We calculated the volume per atom and density of 17 crystals of space group Cm that contain oxygen with PBEsol. The runs were done in VASP 6.6.1. The table below collects the results. Unlike the other columns, the mean atomic mass comes from the formula.

| crystal | volume per atom (Å³) | mean atomic mass (u) | density (g/cm³) |
|---|---|---|---|
| LaLu5Sc2O12 | 13.180 | 64.8 | 8.16 |
| Lu2NbAlO7 | 14.079 | 52.9 | 6.24 |
| Hf2TiMoO8 | 13.357 | 52.4 | 6.51 |
| MgCd2O3 | 14.734 | 49.5 | 5.58 |
| TaNb3N4O4 | 13.373 | 48.3 | 6.00 |
| Zr3SnO8 | 14.610 | 43.4 | 4.93 |
| Mg3Zn2HgO6 | 12.683 | 41.7 | 5.46 |
| MnCuSO | 12.860 | 41.6 | 5.38 |
| Y3AlO6 | 13.893 | 39.0 | 4.66 |
| Mn2MoGeO7 | 12.832 | 35.5 | 4.59 |
| Sc2Zn2AlInO8 | 11.907 | 35.0 | 4.89 |
| Li4Nb4SO7 | 10.251 | 34.0 | 5.50 |
| TiGeN2O | 14.111 | 32.9 | 3.87 |
| TaVP2O10 | 12.261 | 32.4 | 4.39 |
| TiCrCO | 9.332 | 32.0 | 5.69 |
| Mg5CdO6 | 12.547 | 27.5 | 3.64 |
| Al2SiGeO7 | 10.502 | 24.2 | 3.83 |

- The volume per atom reaches its maximum of 14.734 Å³ for MgCd2O3. Its minimum, 9.332 Å³, belongs to TiCrCO.
- Crystals with a larger volume per atom tend to have a higher mean atomic mass. The trend is not strict.
- The trend does not hold for TiGeN2O and Mg3Zn2HgO6. TiGeN2O has a volume per atom of 14.111 Å³, which is larger than the 12.683 Å³ of Mg3Zn2HgO6. Its mean atomic mass of 32.9 u is still lower than the 41.7 u of Mg3Zn2HgO6.
- A similar volume per atom does not imply a similar mean atomic mass here. LaLu5Sc2O12 and TaNb3N4O4 have volumes per atom of 13.180 Å³ and 13.373 Å³ but mean atomic masses of 64.8 u and 48.3 u.

Calculations of this kind do not establish that each crystal can be made. Some of these crystals exist only on paper.